# Crystals of three elements compared by band gap and maximum atomic spin moment

Calculated values of band gap and maximum atomic spin moment for 8 crystals of three elements are collected in the table. The calculations used HISS in the unnamed code. Unlike the other columns, the mean atomic mass comes from the formula, not from the calculations.

\begin{tabular}{lrrr}
\hline
crystal & band gap (eV) & max. spin moment of an atom (μB) & mean atomic mass (u) \\
\hline
Al2NiS4 (C2/m) & 3.3 & 1.617 & 34.4 \\
GdScO3 (Pnma) & 7.1 & 6.927 & 50.0 \\
NiWO4 (P2/c) & 4.5 & 1.782 & 51.1 \\
GdGaO3 (C2/m) & 5.7 & 6.912 & 55.0 \\
V6AlSn (Pm-3) & 0.0 & 0.376 & 56.4 \\
VPbO2 (R-3m) & 0.0 & 1.714 & 72.5 \\
MnRu5Sn6 (C2/m) & 0.0 & 4.243 & 106.0 \\
CoRu5Sn6 (C2/m) & 0.0 & 1.920 & 106.4 \\
\hline
\end{tabular}

Taking the 3 crystals that contain tin as one group, their mean band gap is 0.0 eV, against 4.1 eV for the rest. As a rule, a higher mean atomic mass goes with a smaller band gap in this table. GdGaO3 runs against this: its mean atomic mass is higher than that of Al2NiS4 (55.0 u against 34.4 u), yet its band gap, 5.7 eV, is larger than the 3.3 eV of Al2NiS4.